**Crystals of space group Pmc2_1: effective hole mass and density**

The following values of effective hole mass and density were calculated for 10 crystals of space group Pmc2_1 with PBE, using VASP.

| crystal | hole mass (mₑ) | density (g/cm³) |
|---|---|---|
| GaAlP2 | 0.3 | 3.155 |
| LiTeH | 0.6 | 3.164 |
| NbVO5 | 3.7 | 3.300 |
| KSiSn2P3 | 2.1 | 3.449 |
| Al2SbAs | 0.2 | 3.893 |
| SrPbS2O8 | 1.8 | 4.933 |
| YGaN2 | 1.2 | 5.258 |
| YNbO4 | 2.3 | 5.451 |
| BiSbSe3 | 0.4 | 6.251 |
| GaInN2 | 0.1 | 6.399 |

In these data, the density gives no clear indication of the effective hole mass. Volumes calculated with PBE are typically a little larger than measured ones, so the densities are somewhat low.